## Calculated band gap, effective electron mass, Poisson's ratio and shear modulus for crystals that contain selenium

The following table gives the band gap, effective electron mass, Poisson's ratio and shear modulus of 19 crystals that contain selenium. The values are results of PBE+D3(BJ) calculations carried out in the unnamed plane-wave code.

```
crystal        structure  band gap (eV)  electron mass (mₑ)  Poisson's ratio  shear modulus (GPa)
GaIn2Se3              P1           0.43               0.079           0.2594                   16
ZrPtSe2S2             Pm           0.34               0.510           0.2537                   25
Nb2SeS3Br4            Cm           1.10               1.290           0.2505                   16
GaIn3Se3S           P3m1           0.40               0.086           0.2636                   16
Hf3SeS5             P31m           0.74               0.531           0.2077                   28
Hf3Se5S             P31m           0.36               0.430           0.2040                   27
Al3Ga5Se8           P3m1           1.02               0.498           0.2459                   19
Hf2SeS3             P3m1           0.47               0.539           0.2092                   28
AlGa2In3Se6           Cm           0.95               0.199           0.2414                   19
Ga3InSe2S2          P3m1           0.94               0.136           0.2511                   19
Al2GaTl3TeSe5         Cm           0.44               0.085           0.2634                   15
W2TeSe3            P-6m2           0.64               0.421           0.1867                   44
SiSeS               P3m1           0.60               0.320           0.2131                   31
Zr2SeS3             P3m1           0.38               0.555           0.2148                   27
In4Se3S               Pm           0.42               0.087           0.2658                   15
Ga3InSe4          P2_1/m           0.65               0.100           0.2548                   17
W2Te3Se            P-6m2           0.43               0.449           0.1727                   43
Al3Tl3TeSe5           Cm           0.61               0.109           0.2636                   14
In4TeSe2S             Pm           0.32               0.083           0.2607                   14
```

Sorting the table by Poisson's ratio shows the shear modulus decreasing for the most part. The tendency fails for SiSeS relative to Hf3Se5S: the Poisson's ratio is higher for SiSeS (0.2131, as against 0.2040), whereas the shear modulus is higher (31 GPa, as against 27 GPa). Averaged over the 3 crystals that contain hafnium, the Poisson's ratio is 0.2070, against 0.2413 for the others. It should be borne in mind that these calculations say nothing about whether every crystal listed can be synthesised. Some are known only on paper.